The density of states near the Fermi level and maximum atomic spin moment of 8 point defects in crystals that contain cobalt follow. They were calculated with GPAW, using PBEsol.

\begin{tabular}{lrrrr}
\hline
crystal & crystal structure & defect & DOS within 0.4 eV of the Fermi level (states/eV per atom) & max. spin moment of an atom (μB) \\
\hline
Al2CoIr & P4/mmm & 12.5\% Ga & 0.319 & 0.298 \\
MnCo2Si & Heusler & Ge-doped, cell of 32 atoms & 0.393 & 2.868 \\
CoSi2 & R-3m & Co-on-Si antisite, −2.25\% biaxial strain in the (111) plane, cell of 24 atoms & 0.402 & 0.000 \\
MgTiCo6C2 & P4/mmm & C vacancy, cell of 39 atoms & 0.655 & 0.504 \\
Fe6CoPt & P4/mmm & Au-doped, cell of 32 atoms & 0.830 & 2.710 \\
Fe3Co & P4/mmm & 12.5\% Mn & 0.833 & 2.498 \\
Co5Pd & R32 & Ru-doped, cell of 24 atoms & 1.019 & 1.818 \\
Co & fcc & Sc-doped, cell of 27 atoms & 1.149 & 1.609 \\
\hline
\end{tabular}

The density of states near the Fermi level does not predict the maximum atomic spin moment here. No clear tendency is visible. The density of states near the Fermi level ranges from 0.319 states/eV per atom for Al2CoIr with 12.5% Ga to 1.149 states/eV per atom for Sc-doped Co.